Calculations with MACE-MPA-0 in MACE 0.3.16 supplied the density and volume per atom for the 8 crystals of space group R3m listed here. The mean atomic mass in the table is not a result of the calculations. It follows directly from the chemical formula.

| crystal | density (g/cm³) | volume per atom (Å³) | mean atomic mass (u) |
|---|---|---|---|
| SiGeSn2 | 4.966 | 28.269 | 85 |
| Al3In2SbAs4 | 4.525 | 26.861 | 73 |
| SiGe2Sn | 4.798 | 25.271 | 73 |
| Si2Ge3 | 4.129 | 22.041 | 55 |
| Zr2Si3C5 | 4.187 | 12.960 | 33 |
| Co2Ni3Cu2 | 8.928 | 11.187 | 60 |
| TiN | 5.301 | 9.690 | 31 |
| HfTi4V2N7 | 7.003 | 9.652 | 41 |

A higher mean atomic mass usually goes along with a larger volume per atom, although the pattern is not strict. The trend fails for Co2Ni3Cu2 against Si2Ge3: Co2Ni3Cu2 leads in mean atomic mass (60 u against 55 u), but its volume per atom is smaller (11.187 Å³ against 22.041 Å³). The volume per atom ranges from 9.652 Å³ for HfTi4V2N7 to 28.269 Å³ for SiGeSn2.